Poisson's ratio and volume per atom of crystals of space group P4/mmm

Calculated data: Poisson's ratio and volume per atom of 14 crystals of space group P4/mmm. Method: PET-OMat-S. Program: UPET 0.3.1.

| crystal | Poisson's ratio | volume per atom (Å³) |
|---|---|---|
| NiIrSi4 | 0.382 | 14.442 |
| Nb4Co4NiRu | 0.375 | 14.171 |
| Mn2HgPb | 0.416 | 20.422 |
| Mn3FeNi4 | 0.330 | 12.004 |
| Al3Cu | 0.359 | 14.871 |
| Al3Co2Ir | 0.259 | 12.348 |
| InNi2Sb | 0.449 | 16.313 |
| Ni2CN | 0.384 | 8.399 |
| Sc2V2CoCu | 0.327 | 15.593 |
| ZrWC2 | 0.242 | 11.564 |
| BaSrHf2O6 | 0.245 | 14.498 |
| Sr2MnHgO4 | 0.217 | 17.713 |
| TiTaCo2 | 0.354 | 13.541 |
| La2GaIn | 0.322 | 28.964 |

The Poisson's ratio of InNi2Sb is 0.449, the highest here. The Poisson's ratio of Sr2MnHgO4 is 0.217, the lowest here. There is no clear link between volume per atom and Poisson's ratio here. NiIrSi4 and BaSrHf2O6 have nearly the same volume per atom, 14.442 Å³ and 14.498 Å³. Their Poisson's ratio differs clearly: 0.382 for NiIrSi4, 0.245 for BaSrHf2O6.